### Mean nearest-neighbour distance and work function of films with (10-10) faces

For 10 films with (10-10) faces, the table gives the mean nearest-neighbour distance and work function as calculated with PBEsol. The calculations were run in VASP.

```
crystal            crystal structure                     film  mean nearest-neighbour distance (Å)  work function (eV)
PtRh(10-10)                     R-3m                    5.5 Å                                 2.61                 5.3
NiTe(10-10)                        –  14 Å, Te at the surface                                 2.58                 4.7
HfTa2N3(10-10)                     –   8 Å, Hf at the surface                                 2.16                 3.9
NiPt(10-10)                     R-3m                    5.4 Å                                 2.50                 5.2
Pb5Sb(10-10)                     R32                    5.2 Å                                 3.17                 4.1
NiPdSi(10-10)                  P-62m                   21.1 Å                                 2.34                 4.8
TiS(10-10)                 NiAs type                   11.1 Å                                 2.40                 4.0
Sn3N4(10-10)                  P6_3/m                    7.6 Å                                 2.01                 5.9
MoB2(10-10)                 P6_3/mmc                    5.0 Å                                 1.82                 4.6
Al2NiCu2Sn(10-10)                  –   7 Å, Sn at the surface                                 2.47                 4.4
```

The mean nearest-neighbour distance ranges from 1.82 Å for MoB2(10-10) to 3.17 Å for Pb5Sb(10-10). I don't see a clear connection between the work function and the mean nearest-neighbour distance in these results.